## Results for crystals of space group P-43m: mean nearest-neighbour distance and density

Calculations with PET-MAD-S 1.6+D3(BJ), carried out in UPET 0.3.1, gave the mean nearest-neighbour distance and density of 9 crystals of space group P-43m shown in the table. Unlike the other columns, the mean atomic mass was derived from the chemical formula rather than from the calculations.

```
crystal   mean nearest-neighbour distance (Å)  density (g/cm³)  mean atomic mass (u)
LaSc3N4                                2.1548             4.30                  41.2
Al3GaP4                                2.3574             2.83                  34.3
Ga3InP4                                2.3831             4.38                  56.0
ZnCd3S4                                2.4093             4.71                  66.4
Ga3InAs4                               2.4772             5.44                  78.0
GaIn3As4                               2.5305             5.58                  89.2
Cd4TeSe3                               2.6735             5.66                 101.8
Ga3InSb4                               2.6745             5.63                 101.4
Hg3PbTe4                               2.8824             7.23                 164.9
```

In most cases, a higher mean atomic mass was accompanied by a larger mean nearest-neighbour distance. For LaSc3N4 and Al3GaP4, the relation was reversed: LaSc3N4 had the higher mean atomic mass (41.2 u, compared with 34.3 u), yet its mean nearest-neighbour distance (2.1548 Å) was smaller than that of Al3GaP4 (2.3574 Å). Moving down the group gave a continuous increase in the mean nearest-neighbour distance (Ga3InP4 2.3831 Å, Ga3InAs4 2.4772 Å, Ga3InSb4 2.6745 Å).